The table lists 19 point defects in crystals that contain aluminium with their distance to the site's neighbours and change in volume per atom. All values were calculated with PET-OMat-S in UPET 0.3.1.

```
crystal      crystal structure                                             defect  mean distance to neighbours (Å)  change in volume (%)
ScAlMgO4                   R3m                         Pb-doped, cell of 28 atoms                            2.190                  6.22
Al2NiCu                 P4/mmm                                             25% Pt                            2.624                  1.75
SrAl4                   I4/mmm                         In-doped, cell of 25 atoms                            2.779                  1.55
Al3In3Sb4P2               P3m1                         Se-doped, cell of 36 atoms                            2.818                  1.40
AlGaCu2Se4                 I-4                         Mn-doped, cell of 32 atoms                            2.515                  1.39
V3Al3C4O4                   Pm                                              25% F                            2.062                  0.82
YSc2Al2N5                 R-3m                                               5% C                            2.184                  0.69
Sc2AlInO6                   R3                         Hf-doped, cell of 40 atoms                            2.099                  0.33
AlInCu2O4                 R-3m                         Cd-doped, cell of 32 atoms                            2.234                  0.18
AlMoSi                  P3_212                         Zn-doped, cell of 27 atoms                            2.686                  0.08
Al4CoCu2Ir                Cmm2                         Fe-doped, cell of 32 atoms                            2.658                  0.03
Nb2AlCu                   Pmmm  12.5% Ga, −0.5% biaxial strain in the (001) plane                            2.820                  0.00
Al2O3                     C2/m                         Ge-doped, cell of 60 atoms                            1.779                 −0.10
KNaAl2Ge2                 P4mm                                           6.25% Si                            2.578                 −0.38
Al5Cd2                  I4/mmm                         Ga-doped, cell of 35 atoms                            3.009                 −0.67
Al3Pt2                   P-3m1                         Ni-doped, cell of 30 atoms                            2.657                 −1.10
AlInSbP                    R3m                         Ge-doped, cell of 28 atoms                            2.517                 −1.48
Cr4AlCuS8                F-43m                         Co-doped, cell of 28 atoms                            2.313                 −1.51
AlInHgSe2S2                 C2                         Ga-doped, cell of 35 atoms                            2.417                 −1.54
```

The change in volume per atom is largest for Pb-doped ScAlMgO4 (6.22 %) and smallest for Ga-doped AlInHgSe2S2 (−1.54 %). The data give no clear trend between the change in volume per atom and the distance to the site's neighbours. The 3 crystals that contain scandium have a mean change in volume per atom of 2.41 %. The others have a mean of 0.03 %.